Calculated values (HSE06, VASP) of the maximum atomic spin moment and maximum gap near the Fermi level are listed for 16 point defects in crystals that contain chlorine. All structures were first relaxed with r2SCAN.

| crystal | crystal structure | defect | max. spin moment of an atom (μB) | max. gap near the Fermi level (eV) |
|---|---|---|---|---|
| Cu2WP2Cl2 | – | Nb-doped, sheet, cell of 28 atoms | 0.2 | 1.077 |
| Rb2MnCl6 | Fm-3m | I-doped, cell of 36 atoms | 3.4 | 1.270 |
| CrClO | – | 12.5% N, sheet | 2.9 | 1.765 |
| Ba2BiSbCl2O4 | Amm2 | Bi-on-Ba antisite (site 2 of 2), cell of 30 atoms | 0.4 | 2.634 |
| Rb3Cr2Cl9 | P6_3/mmc | Ta-doped, cell of 28 atoms | 3.3 | 2.846 |
| Na6BrClO2 | Fm-3m | Na vacancy, cell of 39 atoms | 0.4 | 2.495 |
| PbCl2 | Pnma | Tl-doped, cell of 24 atoms | 0.4 | 3.108 |
| MnH4Cl2O2 | C2/m | Br-doped, cell of 36 atoms | 4.6 | 4.965 |
| CdHClO | P6_3mc | N-doped, cell of 32 atoms | 0.5 | 2.556 |
| Li3ClO | Pm-3m | N-doped, cell of 40 atoms | 0.6 | 3.212 |
| NaAgCl2 | P3m1 | 11.1% Cd | 0.4 | 2.045 |
| Li6VCl8 | Fm-3m | Cl vacancy (6-fold site), cell of 29 atoms | 2.7 | 2.260 |
| CaCl2 | fluorite | Te-doped, cell of 48 atoms | 0.4 | 3.411 |
| Na3ClO | Pm-3m | Se-doped, cell of 40 atoms | 0.2 | 3.019 |
| ThCs2Cl6 | P-3m1 | Cl vacancy, cell of 26 atoms | 0.3 | 4.852 |
| YClO | P4/nmm | Y vacancy, cell of 23 atoms | 0.6 | 3.829 |

Br-doped MnH4Cl2O2 has the largest maximum gap near the Fermi level in the table, 4.965 eV, and Nb-doped Cu2WP2Cl2 the smallest, 1.077 eV. Maximum atomic spin moment and maximum gap near the Fermi level appear unrelated in these data.